# Table of reflectance at 589 nm, onset of strong absorption and extinction coefficient at 589 nm for crystals that contain silver

Below are 8 crystals that contain silver. For each, the table gives reflectance at 589 nm, onset of strong absorption and extinction coefficient at 589 nm as calculated with r2SCAN (shifted to the HSE06 gap) in VASP 6.6.1.

\begin{tabular}{lrrrr}
\hline
crystal & structure & reflectance at 589 nm (\%) & onset of absorption above 10 per μm (eV) & extinction coefficient at 589 nm \\
\hline
AlAgO2 & R-3m & 15 & 4.260 & 0.00 \\
CaAgAuSiS4 & C2 & 19 & 3.554 & 0.00 \\
Ca2AgAu3Si2S8 & P2 & 19 & 3.515 & 0.00 \\
CaAg2SiS4 & I222 & 19 & 3.400 & 0.01 \\
Ca2Ag3AuSi2S8 & P2 & 20 & 3.447 & 0.01 \\
GaInAg2S4 & I-42m & 20 & 3.046 & 0.18 \\
MgAg2GeSe4 & I-4 & 25 & 2.501 & 0.26 \\
Ga4InAg3S8 & P4/m & 21 & 1.875 & 0.55 \\
\hline
\end{tabular}

Extinction coefficient at 589 nm and reflectance at 589 nm tend to rise together. Where the extinction coefficient at 589 nm is higher, the reflectance at 589 nm is mostly higher. An example that breaks the trend is Ga4InAg3S8, whose extinction coefficient at 589 nm of 0.55 is higher than the 0.26 of MgAg2GeSe4, but whose reflectance at 589 nm of 21 % is lower than the 25 % of MgAg2GeSe4. MgAg2GeSe4 has the highest reflectance at 589 nm in the table, 25 %. AlAgO2 has the lowest reflectance at 589 nm, 15 %.